### Formation energy and volume per atom in a set of crystals of space group Cm

The table lists 7 crystals of space group Cm with their formation energy and volume per atom. All values were calculated with rev-vdW-DF2 in CP2K 2026.2.

| crystal | formation energy (eV/atom) | volume per atom (Å³) |
|---|---|---|
| Zr2AlWN4 | -1.16 | 11.16 |
| TaNbW2Si5 | -0.19 | 15.05 |
| NbMoSe2S2 | -0.94 | 19.97 |
| Mo4Te7S | -0.26 | 25.49 |
| W4Te7S | -0.07 | 25.56 |
| Si2Ge7Sn3 | 0.10 | 26.26 |
| InGe2SbTe5 | -0.11 | 31.51 |

On the whole, a crystal with a higher formation energy also has a larger volume per atom. This is a tendency, not a law. TaNbW2Si5 and NbMoSe2S2 break the pattern. With -0.19 eV/atom against -0.94 eV/atom, TaNbW2Si5 has the higher formation energy. Its volume per atom of 15.05 Å³ is smaller than the 19.97 Å³ of NbMoSe2S2. Split the table in two. The 3 crystals that contain tellurium have a mean volume per atom of 27.52 Å³. The others have a mean of 18.11 Å³. Of all the crystals here, InGe2SbTe5 has the largest volume per atom: 31.51 Å³. At the other end sits Zr2AlWN4, with 11.16 Å³.